The following entries cover 16 crystals that contain zinc. Their density and volume per atom are calculated values, obtained with PBE in VASP. The mean atomic mass is not a calculated result but follows directly from the formula.

\begin{tabular}{lrrrr}
\hline
crystal & structure & density (g/cm³) & mean atomic mass (u) & volume per atom (Å³) \\
\hline
ZnTl4 & I4/mmm & 8.9 & 176.58 & 33.0 \\
Zn3Bi2 & Pm-3m & 6.8 & 122.82 & 30.2 \\
ZnCd2Te2S & P4/mmm & 5.5 & 96.24 & 29.2 \\
ZnMo3 & P6\_3/mmc & 9.5 & 88.31 & 15.4 \\
ZnCdSe2 & R3m & 5.2 & 83.93 & 26.7 \\
ZnBe3Te4 & C2 & 5.1 & 75.35 & 24.4 \\
Zn3Se2 & R-3m & 6.0 & 70.82 & 19.5 \\
ZnFe2 & cubic Laves & 7.7 & 59.02 & 12.7 \\
ZnSb2S6 & Fm-3m & 4.8 & 55.70 & 19.3 \\
Zn3O & C2/m & 6.6 & 53.03 & 13.4 \\
Zn5CdS6 & P3m1 & 4.1 & 52.64 & 21.2 \\
Zn2F & P6/mmm & 5.3 & 49.92 & 15.7 \\
ZnCl4 & P6/mmm & 1.4 & 41.44 & 49.6 \\
ZnO & I4\_1md & 4.4 & 40.69 & 15.5 \\
ZnS7 & Pm-3m & 3.6 & 36.23 & 16.9 \\
ZnC2 & I4/mmm & 3.2 & 29.80 & 15.3 \\
\hline
\end{tabular}

No crystal in the table exceeds the density of ZnMo3, which is 9.5 g/cm³, and none falls below that of ZnCl4, which is 1.4 g/cm³. A higher density generally goes with a higher mean atomic mass in this table, with some exceptions. Compared with ZnCd2Te2S, ZnFe2 has the higher density (7.7 g/cm³ against 5.5 g/cm³) and yet the lower mean atomic mass (59.02 u against 96.24 u). That ZnCd2Te2S is less dense than ZnFe2 while having heavier atoms is explained entirely by the greater room its atoms occupy, 29.2 Å³ per atom compared with 12.7 Å³. Density is mean atomic mass over volume per atom.

As a rule, PBE gives slightly larger volumes than those measured, and hence slightly lower densities.